# Crystals of space group C2: calculated band gaps

Here we look at 8 crystals of space group C2. Their band gaps, as listed below, are results of calculations with PBE+rVV10L, performed in VASP 6.6.1. Before these calculations were made, the structures were relaxed with PBEsol. The column of mean atomic masses requires no calculation of this kind, since it is determined by the formula alone.

```
crystal     band gap (eV)  mean atomic mass (u)
Y2TaNbO8            3.624                 48.30
In2AgAuSn6          0.000                124.67
Si2CO6              6.197                 18.24
Ge2CO6              3.697                 28.14
In2CuAuSn6          0.000                120.24
In2CoAuSn6          0.000                119.78
TaNb3P4             0.000                 72.95
Sn2CO6              1.413                 38.38
```

The series Si2CO6 6.197 eV, Ge2CO6 3.697 eV, Sn2CO6 1.413 eV is instructive. Only one element changes, moving down a group of the periodic table, and the band gap falls at every step. In most cases, a crystal whose mean atomic mass is higher has a band gap that is smaller.

Not every crystal fits this picture. For Y2TaNbO8 the mean atomic mass is 48.30 u, which is higher than the 38.38 u of Sn2CO6, but for Sn2CO6 the band gap is 1.413 eV, and that of Y2TaNbO8, 3.624 eV, is larger. Averaged over the 4 crystals that contain oxygen, the band gap comes to 3.733 eV, compared with 0.000 eV for the others.